Computed mean nearest-neighbour distance and surface energy for a set of films that contain scandium

For 7 films that contain scandium, the mean nearest-neighbour distance and surface energy were calculated with PET-OMat-S+D3(BJ) in UPET 0.3.1, and the table gathers the results.

| crystal | crystal structure | film | mean nearest-neighbour distance (Å) | surface energy (J/m²) |
|---|---|---|---|---|
| Sc2Si2O7(110) | C2/m | 5.1 Å | 1.714 | 1.17 |
| Sc2Al3InN6(10-10) | P31m | 14.8 Å | 1.924 | 1.66 |
| ScGaInN3(11-20) | P3m1 | 6.3 Å | 2.046 | 2.07 |
| YSc4N5(100) | C2/m | 9.4 Å | 2.103 | 3.30 |
| Sc2O3(0001) | P-3m1 | 22.2 Å | 2.108 | 0.83 |
| Sc3InN4(010) | C2/m | 8.1 Å | 2.149 | 2.86 |
| LiScS2(11-20) | R-3m | 5.5 Å | 2.454 | 1.31 |

Across the table, surface energies run from 0.83 J/m² for Sc2O3(0001) to 3.30 J/m² for YSc4N5(100). No clear link between surface energy and mean nearest-neighbour distance emerges from these rows. The 4 crystals that contain nitrogen have a mean surface energy of 2.47 J/m², against 1.10 J/m² for the rest.